## Band gaps computed for crystals of space group Pna2_1

For 9 crystals of space group Pna2_1 I have put together the band gaps below. None of these numbers are measured. They come from PBE0@PBE calculations run in GPAW 26.7.0. The structures were not relaxed with the same method. That step had been done with PBE beforehand. Unlike the other columns, the mean atomic mass is simply worked out from the formula and is not a computed result.

```
crystal  mean atomic mass (u)  band gap (eV)
SiO2                     20.0           8.21
MgSiN2                   20.1           6.04
LiGaO2                   27.2           5.58
ZnSiN2                   30.4           5.37
NaGaO2                   31.2           5.20
ZnGeN2                   41.5           3.62
InAlN2                   42.5           3.22
LiInSe2                  69.9           3.12
ZnSnN2                   53.0           1.72
```

Of the crystals in the table, SiO2 has the largest band gap (8.21 eV) and ZnSnN2 the smallest band gap (1.72 eV). The band gap and the mean atomic mass mostly move in opposite directions here, with a larger band gap usually meaning a lower mean atomic mass. An example that does not fit is LiInSe2, whose band gap of 3.12 eV is larger than the 1.72 eV of ZnSnN2, while its mean atomic mass, at 69.9 u, is higher than the 53.0 u of ZnSnN2.